Crystals that contain calcium and their calculated band gap and formation energy

For 7 crystals that contain calcium, the band gap and formation energy were obtained from PBE calculations carried out in GPAW, and the results are compiled below. Unlike the other quantities, the mean atomic mass is fixed by the chemical formula and requires no calculation.

| crystal | band gap (eV) | formation energy (eV/atom) | mean atomic mass (u) |
|---|---|---|---|
| Ca3NF3 (Pm-3m) | 2.164 | -2.8037 | 27 |
| RbCa2Nb3O10 (P4/mmm) | 1.617 | -2.7859 | 38 |
| BaCaLi2Zn2 (Amm2) | 0.000 | -0.0972 | 54 |
| CaMgPt3O8 (R3m) | 1.389 | -1.2631 | 60 |
| CaZnPI (R3m) | 1.601 | -0.9756 | 66 |
| Ca3Pb (Cu3Au type) | 0.000 | -0.3888 | 82 |
| CaSbI (Fmmm) | 0.000 | -0.8752 | 96 |

A higher formation energy is generally accompanied by a smaller band gap, although the trend is not strict. This tendency is not followed by CaZnPI and CaMgPt3O8. Although the formation energy of CaZnPI is higher (-0.9756 eV/atom against -1.2631 eV/atom), its band gap of 1.601 eV is larger than the 1.389 eV of CaMgPt3O8.

With PBE, band gaps are generally underestimated relative to measurement. Whether all of these crystals can be synthesised is not established by calculations of this kind, and some are known only in theory.